# A table of defect formation energy, outward shift of the neighbours, density of states near the Fermi level and maximum shift of a host atom for point defects in crystals that contain gallium

Here, 10 point defects in crystals that contain gallium are listed with their defect formation energy, outward shift of the neighbours, density of states near the Fermi level and maximum shift of a host atom. Each value was computed with r2SCAN in VASP 6.6.1.

| crystal | crystal structure | defect | defect formation energy (eV) | mean outward shift of neighbours (Å) | DOS within 0.4 eV of the Fermi level (states/eV per atom) | max. shift of a host atom (Å) |
|---|---|---|---|---|---|---|
| Al3Ga3PN5 | P3m1 | Ga vacancy (site 1 of 3), cell of 35 atoms | 4.50 | 0.3 | 0.218 | 0.4 |
| Li2Ga2SiGe | P-4m2 | Ga-on-Si antisite, cell of 24 atoms | -0.25 | 0.0 | 0.102 | 0.0 |
| GaMo2C | P6_3/mmc | Mo-on-Ga antisite, cell of 32 atoms | 1.66 | 0.0 | 0.597 | 0.0 |
| Li2Ga | Cmcm | Li vacancy (14-fold site), cell of 35 atoms | 0.25 | -0.1 | 0.243 | 0.7 |
| GaIn2Te3 | P-3m1 | Te-on-In antisite, cell of 24 atoms | 1.27 | 0.1 | 0.419 | 0.1 |
| ScTaGa2Pt2 | Pmc2_1 | Pt vacancy (4-fold site), cell of 23 atoms | 2.10 | -0.6 | 0.524 | 1.0 |
| Ga2AsN | R3m | Ga-on-As antisite, cell of 28 atoms | 1.30 | 0.0 | 0.157 | 0.1 |
| Ga2InBi2Sb | P3m1 | Bi vacancy (next to 3 Ga and 1 In), cell of 23 atoms | 2.38 | -0.2 | 0.206 | 1.0 |
| Nb6AlGa | Pm-3 | Nb-on-Ga antisite, cell of 32 atoms | 0.44 | 0.0 | 1.072 | 0.0 |
| Ga3In2Sb5 | R3m | Sb vacancy (site 1 of 5), cell of 29 atoms | 3.23 | -0.2 | 0.151 | 0.7 |

The largest outward shift of the neighbours in the table belongs to the Ga vacancy in Al3Ga3PN5 (0.3 Å). The smallest outward shift of the neighbours belongs to the Pt vacancy in ScTaGa2Pt2 (-0.6 Å). Crystals with a larger outward shift of the neighbours tend to have a smaller maximum shift of a host atom. This is a general trend and not a strict rule. The trend does not hold for the Ga vacancy in Al3Ga3PN5 and the Ga-on-Si antisite in Li2Ga2SiGe. The Ga vacancy in Al3Ga3PN5 has an outward shift of the neighbours of 0.3 Å, while the Ga-on-Si antisite in Li2Ga2SiGe has 0.0 Å. However, the Ga vacancy in Al3Ga3PN5 has a maximum shift of a host atom of 0.4 Å, which is larger than the 0.0 Å of the Ga-on-Si antisite in Li2Ga2SiGe.

We consider only neutral defects. Each energy assumes that atoms are exchanged with the pure elements.